We ran r2SCAN calculations in VASP on 11 crystals that contain gold, and what you see in the table are the resulting volume per atom and elastic constant C12.

```
crystal	structure	volume per atom (Å³)	C12 (GPa)
AlAu	R-3m	16.8	98.3
Au4W	I4/m	17.0	174.3
TiAu	CsCl type	17.3	146.6
Au7W	Fm-3m	17.3	166.0
AuSi	NiAs type	17.9	108.5
InAu2	I4/mmm	19.4	80.3
LaAu3	P4/mmm	22.6	73.0
YAu	CsCl type	23.1	69.5
GaAuTe2	I-42d	30.0	45.0
BaAuBi	P6_3/mmc	33.1	47.9
RbAu	CsCl type	34.4	11.3
```

The elastic constant C12 spans from 11.3 GPa for RbAu up to 174.3 GPa for Au4W. Now compare elastic constant C12 with volume per atom: crystals with a higher elastic constant C12 mostly have a smaller volume per atom. Not every crystal fits, though. Au7W has an elastic constant C12 of 166.0 GPa against 98.3 GPa for AlAu, but its volume per atom, at 17.3 Å³, is larger than the 16.8 Å³ of AlAu.